**Table of distance to the site's neighbours and change in volume per atom for point defects in crystals that contain aluminium**

The distance to the site's neighbours and change in volume per atom reported here for 16 point defects in crystals that contain aluminium are calculated values. I obtained them with PET-OMat-S, as implemented in UPET, and list them in the table.

| crystal | crystal structure | defect | mean distance to neighbours (Å) | change in volume (%) |
|---|---|---|---|---|
| Al | I4/mmm | Pb-doped, cell of 36 atoms | 3.01 | 3.48 |
| Al2Ga2InSb5 | R3m | Te-doped, cell of 30 atoms | 2.88 | 0.46 |
| ZnAl2 | P-3m1 | 12.5% Ga, −3% biaxial strain in the (0001) plane | 2.84 | 0.60 |
| Al8SbAs7 | C2 | Pb-doped, cell of 32 atoms | 2.80 | 2.08 |
| Al2CuPt | P4/mmm | 12.5% Ir | 2.70 | -0.35 |
| MnAl12 | Im-3 | Fe-doped, cell of 52 atoms | 2.67 | -0.16 |
| AlP | NiAs type | 2.78% Si | 2.59 | 0.28 |
| AlInAsP | Pmm2 | 25% S | 2.59 | -0.46 |
| AlIn2P3 | P3m1 | 25% Hg | 2.57 | -0.41 |
| AlIn5P6 | P-4m2 | Ga-doped, cell of 48 atoms | 2.44 | 0.09 |
| AlGa2As2P | P3m1 | 12.5% Si | 2.42 | -0.45 |
| Al4Ga2As5P | P3m1 | 25% Be | 2.34 | -4.34 |
| AlN | rock salt | 6.25% C | 2.04 | 2.39 |
| AlGa2N3 | Cmc2_1 | 16.7% O | 2.04 | 3.74 |
| AlGa7N8 | P3m1 | 3.57% Mg | 2.03 | 0.41 |
| InAlN2 | Cm | C-doped, cell of 36 atoms | 1.99 | 1.04 |

- Of the crystals in the table, Pb-doped Al has the largest distance to the site's neighbours, 3.01 Å, and C-doped InAlN2 has the smallest, 1.99 Å.
- Across this set, the change in volume per atom does not follow the distance to the site's neighbours in any clear way.
- I find a clear difference in change in volume per atom between AlGa2N3 with 16.7% O and AlGa7N8 with 3.57% Mg, 3.74 % against 0.41 %, even though their distances to the site's neighbours are close at 2.04 Å and 2.03 Å.